Crystals that contain aluminium: basal-plane Drude plasma energy and volume per atom

Here we have calculated the basal-plane Drude plasma energy and volume per atom for 15 crystals that contain aluminium, using PBEsol as the method and the unnamed code as the program, and collected the results in a table.

<table>
<tr><th>crystal</th><th>structure</th><th>basal-plane Drude plasma energy (eV)</th><th>volume per atom (Å³)</th></tr>
<tr><td>AlGa2AsN2</td><td>P3m1</td><td>3.6</td><td>14.13</td></tr>
<tr><td>ZrAlC2</td><td>R-3m</td><td>5.8</td><td>11.30</td></tr>
<tr><td>Al3Ag</td><td>P-6m2</td><td>8.7</td><td>16.32</td></tr>
<tr><td>Zr2TiAl</td><td>P4/mmm</td><td>5.0</td><td>19.30</td></tr>
<tr><td>Al3Cu</td><td>P4/mmm</td><td>9.9</td><td>14.67</td></tr>
<tr><td>AlRu3W2</td><td>P4/mmm</td><td>7.2</td><td>14.10</td></tr>
<tr><td>AlCuAg</td><td>P3m1</td><td>7.4</td><td>14.54</td></tr>
<tr><td>Al3Rh2Ru</td><td>P4/mmm</td><td>5.0</td><td>13.13</td></tr>
<tr><td>AlCu5</td><td>P-62m</td><td>7.5</td><td>11.73</td></tr>
<tr><td>AlGaCo2</td><td>P4/mmm</td><td>4.2</td><td>11.34</td></tr>
<tr><td>AlNiPt</td><td>I4mm</td><td>5.6</td><td>12.80</td></tr>
<tr><td>Al2NiRu</td><td>P4/mmm</td><td>5.2</td><td>12.52</td></tr>
<tr><td>AlGaNi2</td><td>P4/mmm</td><td>7.3</td><td>11.78</td></tr>
<tr><td>Ta2Al3Co</td><td>R-3m</td><td>3.5</td><td>14.40</td></tr>
<tr><td>Al3W2</td><td>I4/mmm</td><td>4.8</td><td>15.21</td></tr>
</table>

For these crystals, the volume per atom varies without any clear link to the basal-plane Drude plasma energy.